**How point defects in crystals that contain iron differ in change in volume per atom and distance to the site's neighbours**

For 14 point defects in crystals that contain iron, the change in volume per atom and distance to the site's neighbours shown below come from calculations with PBEsol, run in GPAW 26.7.0.

```
crystal,crystal structure,defect,change in volume (%),mean distance to neighbours (Å)
Mg3FeS8,R-3,12.5% N,-6.558,1.6937
BaFe2PbO6,P4/mmm,16.7% F,3.114,2.1917
LaFe4P12,Im-3,25% Ru,2.694,2.3322
FeGe,P6/mmm,11.1% Si,-0.836,2.4080
FeAs2,Pnnm,"Ge-doped, cell of 24 atoms",0.269,2.4259
Fe,R-3m,"3.12% Co, +4.5% biaxial strain in the (111) plane",0.180,2.4662
Ti3Fe5,Im-3m,16.7% Co,-0.532,2.4681
TiFe2Sn,Heusler,12.5% Al,-1.201,2.5200
TiFe,CsCl type,6.25% Co,0.091,2.5408
Fe5Co4Pt,P4/mmm,25% Ni,-0.015,2.5946
Fe2GeSn,P-6m2,11.1% Ga,-1.129,2.6018
Fe3Sn,P6_3/mmc,25% Pb,1.764,2.7268
HfFe2MoSb2,R3m,"Zr-doped, cell of 24 atoms",0.140,2.8277
BaFe2As2,I4/mmm,"La-doped, cell of 25 atoms",-2.447,3.6022
```

No clear pattern links distance to the site's neighbours and change in volume per atom among these crystals. BaFe2PbO6 with 16.7% F tops the list for change in volume per atom with 3.114 %, while Mg3FeS8 with 12.5% N comes last with -6.558 %.